Quasiparticle mass enhancement, Sommerfeld coefficient and maximum lasting d-shell moment of crystals that contain tungsten

10 crystals that contain tungsten with their quasiparticle mass enhancement, Sommerfeld coefficient and maximum lasting d-shell moment, calculated with PBEsol+DMFT in w2dynamics. The structures used had been relaxed with r2SCAN. DMFT describes the paramagnet at 600 K. Mean atomic mass: from the formula, not from the calculations.

| crystal | structure | mass enhancement | mean atomic mass (u) | Sommerfeld coefficient γ (mJ/(K²·mol of atoms)) | max. lasting moment of a d shell (μB) |
|---|---|---|---|---|---|
| Al2W5Mo | P-4m2 | 1.017 | 134 | 1.0 | 0.026 |
| Pd7W | Fm-3m | 1.046 | 116 | 1.2 | 0.042 |
| Ta2WMoN4 | P3m1 | 1.053 | 87 | 0.7 | 0.062 |
| TaWMoAs3 | R3 | 1.063 | 114 | 1.5 | 0.146 |
| V3W5 | Im-3m | 1.090 | 134 | 1.3 | 0.073 |
| TiAlWMo | P4mm | 1.109 | 89 | 1.5 | 0.109 |
| V2W3C5 | P-6m2 | 1.177 | 71 | 1.4 | 0.227 |
| Ti2VWSi4 | Pmm2 | 1.191 | 55 | 1.6 | 0.285 |
| CrCo10W | Cm | 1.825 | 69 | 7.9 | 0.569 |
| Sr4WMoO8 | Cmmm | 2.706 | 54 | 3.1 | 1.746 |

- On the whole, the larger the quasiparticle mass enhancement, the larger the maximum lasting d-shell moment.
- An exception is V3W5: its quasiparticle mass enhancement is larger than that of TaWMoAs3 (1.090 against 1.063), yet its maximum lasting d-shell moment is smaller (0.073 μB against 0.146 μB).
- Sr4WMoO8 tops the table in quasiparticle mass enhancement with 2.706, and Al2W5Mo comes last with 1.017.

Some of these crystals exist only on paper, and calculations of this kind cannot tell whether they can be made.